Using PBE in Quantum ESPRESSO 7.5, we calculated the mean nearest-neighbour distances of 9 crystals that contain nitrogen, and the results are collected in the table below. Unlike the other columns, the mean atomic mass was not calculated but simply read off the chemical formula.

| crystal | structure | mean nearest-neighbour distance (Å) | mean atomic mass (u) |
|---|---|---|---|
| KSrN | P4_2/mmc | 2.627 | 46.91 |
| Zr4Al2CN | P-3m1 | 2.463 | 55.61 |
| In2AsN | P-4m2 | 2.357 | 79.64 |
| NaHfCuN2 | P-4m2 | 2.223 | 58.61 |
| MoN | WC type | 2.185 | 54.98 |
| ZrTiVN3 | P3m1 | 2.140 | 38.68 |
| Cr6PdRuN2 | P4/mmm | 2.071 | 54.75 |
| ScAlN2 | P-4m2 | 1.981 | 24.99 |
| MgZn2Si3N6 | P31m | 1.792 | 26.95 |

As a loose trend, the mean nearest-neighbour distance is larger in those crystals whose mean atomic mass is higher. The trend is not without exceptions. The mean atomic mass of NaHfCuN2 is higher than that of KSrN, 58.61 u compared with 46.91 u, but the mean nearest-neighbour distance of NaHfCuN2 is smaller: 2.223 Å against 2.627 Å. KSrN has the largest mean nearest-neighbour distance in the table, 2.627 Å, and MgZn2Si3N6 the smallest mean nearest-neighbour distance, 1.792 Å.